## Elastic constant C13 and elastic constant C11 computed for crystals of space group P-3m1

This table lists the elastic constant C13 and elastic constant C11 of 11 crystals of space group P-3m1, calculated with PET-OMat-S in UPET.

| crystal | C13 (GPa) | C11 (GPa) |
|---|---|---|
| Ta2MoC3 | 232.51 | 524.3 |
| NiIr2Si6 | 148.61 | 205.7 |
| Co3Pd2 | 113.26 | 292.3 |
| Al6Co2AgIr3 | 111.21 | 289.4 |
| Ti3Fe6Sn2C | 107.77 | 238.9 |
| Cu2AuSn3 | 56.28 | 100.9 |
| LiAgB2C2 | 45.81 | 561.1 |
| LaMg2Ge2 | 38.84 | 86.3 |
| Eu4HgSnS6 | 33.59 | 63.1 |
| BaSrIn4P4 | 27.45 | 90.1 |
| Mg3Bi2 | 23.96 | 56.0 |

Within the table, the elastic constant C13 is highest for Ta2MoC3, at 232.51 GPa, and lowest for Mg3Bi2, at 23.96 GPa. A higher elastic constant C13 goes, for most of the crystals, with a higher elastic constant C11. NiIr2Si6 and LiAgB2C2 run against the tendency: with an elastic constant C13 of 148.61 GPa against 45.81 GPa, NiIr2Si6 has the higher elastic constant C13, whereas its elastic constant C11, 205.7 GPa against 561.1 GPa, is lower.